Table of densities of states near the Fermi level for crystals of three elements

For 15 crystals of three elements, the densities of states near the Fermi level were calculated with WC, using FLEUR MaX-R8.1, and are collected in the following table. All structures used here had first been relaxed with PBEsol. The mean atomic mass in the table was not calculated but follows from the formula of each crystal.

```
crystal,mean atomic mass (u),DOS within 0.2 eV of the Fermi level (states/eV per atom)
LiNiO2 (R-3m),24,0.594
ZrAlC2 (P4/mmm),36,0.598
CoNiSi4 (P4/mmm),38,0.185
NiPdSi2 (Pmn2_1),55,0.291
Nb3InN4 (Pm-3m),56,0.550
Mn3Co3Sn2 (P-4m2),72,1.132
TaMoN2 (P-3m1),76,0.388
TiGaRu2 (P4/mmm),80,0.602
ZrCo2Sn (Heusler),82,0.289
LaPd2Ge3 (P6/mmm),95,0.408
La2IrSn4 (Amm2),135,0.567
In3Au2Sn (R3m),143,0.358
GdPtSn2 (P4/mmm),147,0.611
InAu2Pd (P3m1),154,0.359
YAuPb (half-Heusler),164,0.080
```

No clear relation between the mean atomic mass and the density of states near the Fermi level can be seen in this table. The highest density of states near the Fermi level in the table is found for Mn3Co3Sn2 (1.132 states/eV per atom), and the lowest for YAuPb (0.080 states/eV per atom). For the 3 crystals that contain gold, the mean density of states near the Fermi level is 0.266 states/eV per atom. For the remaining ones, it is 0.518 states/eV per atom.